Computed distance to the site's neighbours and change in volume per atom for point defects in crystals that contain copper

Below, 14 point defects in crystals that contain copper are listed together with their distance to the site's neighbours and change in volume per atom. All values were computed in SevenNet 0.13.0 with SevenNet-0.

| crystal | crystal structure | defect | mean distance to neighbours (Å) | change in volume (%) |
|---|---|---|---|---|
| AlCu | C2/m | 10% Sn | 2.8409 | 3.4 |
| AlCuTe2 | P3m1 | 25% Cl | 2.8349 | -2.9 |
| CuAu2Sn3 | P-3m1 | 5.56% Sb | 2.8145 | 0.2 |
| Cu5AuSn6 | P-3m1 | 16.7% Sb | 2.8040 | 0.3 |
| NiCuPdSn | Pmmm | 12.5% Ag | 2.7846 | 0.7 |
| Al7Cu | C2/m | 3.57% Si, −3.6% biaxial strain in the (001) plane | 2.7758 | -0.3 |
| Ga2Cu | P4/mmm | 25% Al | 2.6893 | -0.3 |
| Cu5AgI6 | Pm | 16.7% Te | 2.5681 | -1.0 |
| CoNi2Cu3 | P3m1 | 12.5% Ga | 2.5421 | 1.4 |
| CoNiCu2 | I-4m2 | 12.5% Fe | 2.5345 | 0.3 |
| CrCuS2 | R3m | 25% Co, +3% biaxial strain in the (0001) plane | 2.3988 | -1.8 |
| Cu4O3 | I4_1/amd | P-doped, cell of 28 atoms | 2.1337 | 3.1 |
| CuBC4N4 | P-43m | Co-doped, cell of 40 atoms | 1.9890 | 1.0 |
| Ga3InCu4O8 | P2/m | 12.5% Pd | 1.9809 | 0.6 |

Neither a rising nor a falling trend of the change in volume per atom with the distance to the site's neighbours can be identified in these data. AlCuTe2 with 25% Cl and Cu5AuSn6 with 16.7% Sb have nearly the same distance to the site's neighbours (2.8349 Å and 2.8040 Å) but clearly different changes in volume per atom (-2.9 % and 0.3 %).